Calculated Debye temperature, Young's modulus, longitudinal speed of sound and density for crystals of three elements

Calculated with PET-OMAD-S in UPET 0.3.1, the Debye temperature, Young's modulus, longitudinal speed of sound and density of 12 crystals of three elements are collected in the table below.

| crystal | elastic Debye temperature (K) | Young's modulus (GPa) | longitudinal speed of sound (km/s) | density (g/cm³) |
|---|---|---|---|---|
| Rb4IF3 (Pm-3m) | 176 | 24.2 | 2.92 | 3.4 |
| ZrTaGe2 (Pmmm) | 305 | 147.5 | 4.67 | 9.9 |
| AuRhPb4 (I422) | 141 | 53.1 | 2.73 | 13.4 |
| CsKBr2 (P4/mmm) | 132 | 16.2 | 2.51 | 3.3 |
| InBiS2 (P2_1/m) | 179 | 41.4 | 3.21 | 6.2 |
| CuAuSn2 (R3) | 195 | 69.8 | 3.43 | 10.1 |
| TaNb2Ru3 (P4/mmm) | 304 | 168.0 | 5.18 | 12.0 |
| TaCuRu2 (Heusler) | 327 | 199.0 | 5.04 | 13.3 |
| Sc4InN5 (R-3m) | 724 | 318.5 | 8.35 | 5.3 |
| Mg2SeS (P4/mmm) | 452 | 114.8 | 6.12 | 3.5 |
| GaIn2As3 (P3m1) | 249 | 70.7 | 4.09 | 5.5 |
| CaNi2Ge2 (I4/mmm) | 324 | 99.2 | 4.79 | 6.3 |

The highest longitudinal speed of sound in the table belongs to Sc4InN5 (8.35 km/s), the lowest to CsKBr2 (2.51 km/s). Crystals with a higher Debye temperature mostly have a higher longitudinal speed of sound as well. CaNi2Ge2 and TaNb2Ru3 go against this tendency. The Debye temperature of CaNi2Ge2 is higher (324 K against 304 K), but its longitudinal speed of sound is lower (4.79 km/s against 5.18 km/s).